Films with (11-20) faces and their calculated ionisation energy, mean nearest-neighbour distance and surface energy

We consider 6 films with (11-20) faces. Their ionisation energy, mean nearest-neighbour distance and surface energy, given in the table, are results of RPBE calculations carried out in SIESTA.

```
crystal	crystal structure	film	ionisation energy (eV)	mean nearest-neighbour distance (Å)	surface energy (J/m²)
CsLaNF(11-20)	R3m	5.8 Å	1.30	2.472	0.44
Si2Pb(11-20)	P3m1	4.2 Å	4.72	2.531	0.49
MgSnAs2(11-20)	R3m	6.5 Å	4.80	2.627	0.46
InBP2(11-20)	R3m	3.7 Å	5.18	2.082	0.04
GaAlP2(11-20)	R3m	3.9 Å	5.68	2.335	0.57
Al2PN(11-20)	R3m	3.4 Å	5.68	1.953	0.40
```

The mean nearest-neighbour distance is largest for MgSnAs2(11-20), which reaches 2.627 Å, and smallest for Al2PN(11-20), which has 1.953 Å. On the whole, crystals with a larger mean nearest-neighbour distance have a lower ionisation energy. The tendency does not hold in every case. Compare MgSnAs2(11-20) and CsLaNF(11-20): the former has the larger mean nearest-neighbour distance (2.627 Å against 2.472 Å), but its ionisation energy is higher (4.80 eV against 1.30 eV).